**Values of band gaps in a set of crystals that contain sulfur**

For 17 crystals that contain sulfur, the band gaps were calculated with HSE06 using VASP, and the results are collected below. All calculations used structures relaxed beforehand with r2SCAN. The mean atomic mass is taken from the formulas. It is not an output of the calculations.

| crystal | structure | mean atomic mass (u) | band gap (eV) |
|---|---|---|---|
| Zn4TeSe2S | Cm | 72.39 | 1.92 |
| AlMo4S8 | F-43m | 51.33 | 0.00 |
| BaWS4 | I4_1/a | 74.90 | 2.33 |
| V2S5 | C2/c | 37.45 | 1.00 |
| Li2MoGeS6 | R-3 | 37.48 | 0.00 |
| CdHg4S5 | Imm2 | 107.51 | 0.70 |
| RbIrS2 | R-3m | 85.45 | 0.00 |
| Zn5CdSe2S4 | P3m1 | 60.46 | 2.52 |
| Ga4Te2SeS3 | Cm | 70.92 | 2.90 |
| FeS2 | Pa-3 | 39.99 | 2.37 |
| ZnHgS2 | P6_3mc | 82.52 | 1.43 |
| WSO2 | Cmmm | 61.97 | 0.00 |
| Ca3SiS | P3m1 | 36.08 | 1.46 |
| Zn2Hg2SeS3 | P3m1 | 88.39 | 1.22 |
| Ca5Se4S | Immm | 54.83 | 3.07 |
| CuAg2PS4 | I-4 | 54.81 | 2.38 |
| Ba2ZrTiS6 | Fm-3m | 60.61 | 0.74 |

The table shows no clear relation between band gap and mean atomic mass. Averaged over the 5 crystals that contain selenium, the band gap is 2.33 eV, against 1.03 eV for the rest.